Each row holds one of 16 films that contain aluminium. The columns give the minimum direct gap and ionisation energy, calculated with PBEsol+D3 in SIESTA 5.4.2. Before these calculations, all structures were relaxed with PBE.

\begin{tabular}{lrrrr}
\hline
crystal & crystal structure & film & minimum direct gap (eV) & ionisation energy (eV) \\
\hline
AlIn2As2P(11-20) & P3m1 & 6.3 Å & 0.719 & 5.2 \\
AlSb(110) & zinc blende & 8.8 Å & 1.257 & 4.8 \\
InAlN2(11-20) & P3m1 & 5.0 Å & 0.684 & 5.1 \\
AlGa4Sb5(11-20) & R3m & 8.8 Å & 0.983 & 4.5 \\
AlGa2SbAs2(010) & Cm & 4.2 Å & 1.604 & 5.1 \\
GaAlSb2(11-20) & R3m & 8.8 Å & 1.046 & 4.6 \\
AlInAsP(11-20) & R3m & 4.1 Å & 1.992 & 5.5 \\
AlIn2P3(11-20) & P3m1 & 4.1 Å & 2.098 & 5.6 \\
LaAlO3(100) & I4/mcm & 10.8 Å & 3.663 & 6.2 \\
AlGa2AsP2(11-20) & P3m1 & 7.9 Å & 1.490 & 5.3 \\
AlAs(110) & zinc blende & 8.1 Å & 1.651 & 5.3 \\
AlGa5N6(10-10) & P31m & 14.4 Å & 1.988 & 5.9 \\
AlN(110) & zinc blende & 4.7 Å & 1.938 & 5.2 \\
Al2O3(001) & C2/m & 11.0 Å & 2.643 & 6.7 \\
AlGaO3(11-20) & R3c & 9.9 Å & 2.067 & 7.1 \\
Al2InSb3(11-20) & P3m1 & 6.7 Å & 0.384 & 4.8 \\
\hline
\end{tabular}

The highest ionisation energy in the table belongs to AlGaO3(11-20), at 7.1 eV. The lowest belongs to AlGa4Sb5(11-20), at 4.5 eV. The ionisation energy and the minimum direct gap tend to rise together. Where the ionisation energy is higher, the minimum direct gap is mostly larger too. Against the trend, the minimum direct gap of AlIn2As2P(11-20) is smaller than that of AlSb(110), at 0.719 eV against 1.257 eV. This holds although the ionisation energy of AlIn2As2P(11-20) is higher, at 5.2 eV against 4.8 eV.